### Calculated band gaps for crystals of space group P-43m that contain phosphorus

We calculated the band gaps of 6 crystals of space group P-43m that contain phosphorus with r2SCAN+D3(BJ). The runs were done in GPAW 26.7.0. The table below collects the results. Before computing these properties, we relaxed each structure with PBEsol. We list the mean atomic mass for reference. It derives from the formula, not from the calculations.

```
crystal,band gap (eV),mean atomic mass (u)
Al3InP4,2.1,39.96
Al4As3P,1.7,45.46
Al4AsP3,1.6,34.47
In4AsP3,0.8,78.39
SrLiIn3P4,0.8,62.55
In4As3P,0.3,89.38
```

We observe an inverse trend between the band gap and the mean atomic mass. Exceptions may occur. Al3InP4 and Al4AsP3 form an exception. Al3InP4 leads in band gap, with 2.1 eV against 1.6 eV. Its mean atomic mass is higher nonetheless, with 39.96 u against 34.47 u. For the 3 crystals that contain aluminium, the band gap averages 1.8 eV. For the others, it averages 0.6 eV. The band gap reaches its maximum of 2.1 eV for Al3InP4. Its minimum, 0.3 eV, belongs to In4As3P.